The table lists 11 films that contain phosphorus together with their band gap and ionisation energy, as calculated with r2SCAN in the unnamed code. For the geometry, we relied on structures relaxed earlier with PBE.

| crystal | crystal structure | film | band gap (eV) | ionisation energy (eV) |
|---|---|---|---|---|
| Al2AsP(010) | Cm | 4.0 Å | 2.425 | 6.085 |
| Cs4PBr(11-20) | R-3m | 9.4 Å | 0.248 | 1.773 |
| In4P3N(11-20) | R3m | 4.1 Å | 1.888 | 5.666 |
| In5As2P3(010) | Cm | 8.6 Å | 1.343 | 5.338 |
| In2SbP(11-20) | P3m1 | 17.8 Å | 0.432 | 4.729 |
| Ga5AsP4(11-20) | R3m | 3.9 Å | 2.119 | 5.767 |
| In2AsP(11-20) | R3m | 8.6 Å | 1.304 | 5.314 |
| In5AsP4(100) | Imm2 | 6.4 Å | 0.923 | 5.369 |
| Al3InSb2P2(010) | Cm | 4.2 Å | 2.002 | 5.631 |
| BaCaGa4P4(11-20) | P-3m1 | 7.9 Å | 0.299 | 3.383 |
| Ga5InAs3P3(10-10) | P31m | 12.0 Å | 1.533 | 5.406 |

On the whole, the ionisation energy follows the band gap upward, although some crystals may not fit the trend. In5As2P3(010) and In5AsP4(100) go against this. The band gap of In5As2P3(010) is larger (1.343 eV versus 0.923 eV), but its ionisation energy, 5.338 eV, is lower than the 5.369 eV of In5AsP4(100).